# Mean nearest-neighbour distance and degree of spin polarisation near the Fermi level of crystals of space group P3m1, calculated values

This entry collects the mean nearest-neighbour distance and degree of spin polarisation near the Fermi level of 9 crystals of space group P3m1. The values are results of PBEsol calculations performed with VASP. The values of mean atomic mass are taken from the formula of each crystal and were not calculated.

```
crystal     mean atomic mass (u)  mean nearest-neighbour distance (Å)  degree of spin polarisation (%)
Fe2Co5Pt3                  99.16                                 2.49                             56.2
Co2Ni2PdPt                 89.46                                 2.48                             71.4
Ti3Ta3C4                   73.45                                 2.12                              3.3
Co8NiMo                    62.61                                 2.43                             48.0
MnFe2CoGe2                 61.80                                 2.41                             70.3
NiCu                       61.12                                 2.46                             61.2
FeCo8Ni                    58.60                                 2.43                             53.5
Fe3Co5                     57.78                                 2.40                             13.8
Ti2MnCN2                   31.78                                 2.04                              2.9
```

Taken as a whole, the table shows a higher degree of spin polarisation near the Fermi level for crystals whose mean nearest-neighbour distance is larger. The tendency does not hold for Fe2Co5Pt3 and MnFe2CoGe2. With a mean nearest-neighbour distance of 2.49 Å, Fe2Co5Pt3 lies above MnFe2CoGe2 at 2.41 Å, yet the degree of spin polarisation near the Fermi level of Fe2Co5Pt3 is lower, with 56.2 % against 70.3 %.

Averaged over the 6 crystals that contain cobalt, the degree of spin polarisation near the Fermi level amounts to 52.2 %. For the others, the average is 22.5 %. Of the crystals in the table, Co2Ni2PdPt has the highest degree of spin polarisation near the Fermi level, at 71.4 %, and Ti2MnCN2 the lowest, at 2.9 %. A similar mean nearest-neighbour distance, 2.41 Å for MnFe2CoGe2 and 2.40 Å for Fe3Co5, is accompanied here by a distinct difference in degree of spin polarisation near the Fermi level, 70.3 % as compared with 13.8 %.